# How crystals of space group P4_2/mnm that contain oxygen compare in longitudinal speed of sound, minimum optical phonon frequency, maximum zone-centre phonon frequency without LO shift and mean nearest-neighbour distance

For 6 crystals of space group P4_2/mnm that contain oxygen, we calculated the longitudinal speed of sound, minimum optical phonon frequency, maximum zone-centre phonon frequency without LO shift and mean nearest-neighbour distance with SevenNet-0, using SevenNet, and gathered the results in the table.

| crystal | longitudinal speed of sound (km/s) | min. optical phonon at Γ (cm⁻¹) | max. phonon at Γ, no LO shift (cm⁻¹) | mean nearest-neighbour distance (Å) |
|---|---|---|---|---|
| SiO2 | 11.909 | 252 | 963.89 | 1.7754 |
| GeO2 | 7.669 | 160 | 775.74 | 1.9002 |
| SnO2 | 6.397 | 110 | 698.97 | 2.0917 |
| Li3AgO3 | 5.324 | 72 | 548.32 | 1.9642 |
| CaTa2O6 | 6.117 | 32 | 845.65 | 2.0350 |
| TiO2 | 8.926 | -85 | 743.14 | 1.9633 |

No crystal in the table exceeds the longitudinal speed of sound of SiO2, at 11.909 km/s, and none falls below that of Li3AgO3, at 5.324 km/s. Look down the table and a trend appears: crystals whose longitudinal speed of sound is higher usually have a mean nearest-neighbour distance that is smaller. SnO2 and Li3AgO3 go against this trend. SnO2 has the higher longitudinal speed of sound (6.397 km/s against 5.324 km/s), yet its mean nearest-neighbour distance is larger, at 2.0917 Å against 1.9642 Å. Down the group, the longitudinal speed of sound drops steadily: SiO2 11.909 km/s, GeO2 7.669 km/s, SnO2 6.397 km/s.

If you spot a negative phonon frequency in the table, read it as an imaginary frequency. Its presence means the structure is not stable as it stands.